### Shear modulus and Debye temperature computed for crystals of space group Immm that contain silicon

Below are the shear modulus and Debye temperature of 11 crystals of space group Immm that contain silicon. The calculations used MACE-MPA-0 as implemented in MACE.

\begin{tabular}{lrr}
\hline
crystal & shear modulus (GPa) & elastic Debye temperature (K) \\
\hline
VW2Si6 & 166 & 630.0 \\
Hf2AlSi2 & 87 & 406.6 \\
Nb2NiSi2 & 129 & 584.9 \\
Zr2AlSi2 & 85 & 520.0 \\
HfSi2GeO8 & 140 & 734.9 \\
Nb2PtSi2 & 99 & 433.3 \\
Co4NiSi10 & 71 & 539.8 \\
TiSi2GeO8 & 161 & 930.4 \\
Nb2CoSi2 & 130 & 586.1 \\
HfSi2SnO8 & 128 & 676.0 \\
Si3SnO8 & 150 & 866.6 \\
\hline
\end{tabular}

The Debye temperature ranges from 406.6 K for Hf2AlSi2 to 930.4 K for TiSi2GeO8. There is a tendency for the Debye temperature to be higher when the shear modulus is higher. The tendency does not hold for VW2Si6 and HfSi2GeO8. Although VW2Si6 has a higher shear modulus (166 GPa against 140 GPa), its Debye temperature of 630.0 K is lower than the 734.9 K of HfSi2GeO8. The mean Debye temperature is 802.0 K among the 4 crystals that contain oxygen and 528.7 K among the rest.